The table lists the mean nearest-neighbour distance and density of states near the Fermi level of 15 crystals of two elements, calculated with rSCAN in GPAW. No calculation was needed for the mean atomic mass, which followed from the formula.

```
crystal	structure	mean atomic mass (u)	mean nearest-neighbour distance (Å)	DOS within 0.2 eV of the Fermi level (states/eV per atom)
VCr	CsCl type	51.47	2.5088	0.966
TiGa	P4/mmm	58.80	2.7908	0.630
VSi2	P6_422	35.70	2.4764	0.542
PtBi	NiAs type	202.03	2.8304	0.453
PdBi	NiAs type	157.70	2.8535	0.434
LuS	rock salt	103.52	2.6803	0.407
LuIn3	Cu3Au type	129.86	3.2208	0.406
TaGa	Cmmm	125.34	2.7546	0.357
HfC2	P6/mmm	67.50	2.0601	0.259
AlRh	CsCl type	64.95	2.5865	0.258
LiAl	Fd-3m	16.96	2.7475	0.139
YBi	rock salt	148.94	3.1620	0.121
Si5C	P3m1	25.41	2.1293	0.065
GeSn	wurtzite	95.67	2.6473	0.018
GeSn	zinc blende	95.67	2.6507	0.014
```

No clear relation between the density of states near the Fermi level and the mean nearest-neighbour distance appeared in this table. The density of states near the Fermi level hardly differed between LuS (0.407 states/eV per atom) and LuIn3 (0.406 states/eV per atom), while the mean nearest-neighbour distance did: 2.6803 Å against 3.2208 Å.